Calculations with the unnamed plane-wave code at the r2SCAN+SOC level furnish the ionisation energy, band gap and electron affinity of the 6 films that contain sulfur collected in the following table. All structures had been relaxed beforehand at the r2SCAN level.

| crystal | crystal structure | film | ionisation energy (eV) | band gap (eV) | electron affinity (eV) |
|---|---|---|---|---|---|
| LaHS(100) | P4/nmm | 4.1 Å | 5.58 | 2.88 | 2.705 |
| CuSiAsS(11-20) | R3m | 3.8 Å | 5.49 | 1.45 | 4.033 |
| HgGeS(11-20) | P3m1 | 8.9 Å | 5.25 | 0.81 | 4.438 |
| Ag2S(100) | P4_32_12 | 8.9 Å | 5.67 | 1.21 | 4.456 |
| InBiS2(010) | P2_1/m | 11.1 Å | 5.37 | 0.63 | 4.737 |
| Cu2GeS3(100) | Imm2 | 7.5 Å | 5.29 | 0.33 | 4.963 |

Taken as a whole, the table shows the band gap decreasing as the electron affinity increases, albeit not in every case. Compare Ag2S(100) with HgGeS(11-20). With 4.456 eV against 4.438 eV, Ag2S(100) has a larger electron affinity, yet its band gap of 1.21 eV is larger than the 0.81 eV of HgGeS(11-20). The electron affinity ranges from 2.705 eV for LaHS(100) to 4.963 eV for Cu2GeS3(100).